Table of density and minimum optical phonon frequency for crystals of three elements

I ran MACE-MPA-0 calculations in MACE for 19 crystals of three elements. The table gives their density and minimum optical phonon frequency.

```
crystal,density (g/cm³),min. optical phonon at Γ (cm⁻¹)
NiIrSi4 (P4/mmm),6.9,106.8
TiZn2Ni (Heusler),7.3,130.1
ZrRu6Si6 (P6/mmm),7.7,-174.5
Si4SnC5 (I-4m2),4.2,124.9
TiNbN2 (Pmm2),6.8,179.1
Y2ZrO5 (Cmcm),4.5,87.8
Hf2SeN (Pmm2),11.8,77.3
TaAl2Co (I-4m2),8.4,90.1
NiRu3Si8 (Pm-3m),5.5,55.3
Ga2SbAs (P-4m2),5.2,64.3
Zn2TeSe (P-4m2),5.2,54.8
Zr3HfN4 (I4/mmm),8.7,111.3
VAlC2 (P3m1),3.8,117.5
GaInS2 (R3m),4.6,35.1
CaFe2Se4 (spinel),5.0,60.6
CoNiRu (Pmm2),10.0,94.7
Nb2RuC (P6_3/mmc),8.8,43.2
Co2NiSn (Heusler),9.5,136.0
B3PN2 (Imm2),3.1,273.4
```

I see no clear relation between density and minimum optical phonon frequency in this table. B3PN2 comes out with the highest minimum optical phonon frequency, 273.4 cm⁻¹. At the other end is ZrRu6Si6, with −174.5 cm⁻¹. 4 crystals in the table contain ruthenium. Their mean minimum optical phonon frequency is 4.7 cm⁻¹, against 109.9 cm⁻¹ for the others.

In the phonon table, a negative frequency stands for an imaginary one. An imaginary frequency means that the structure is not stable in this form.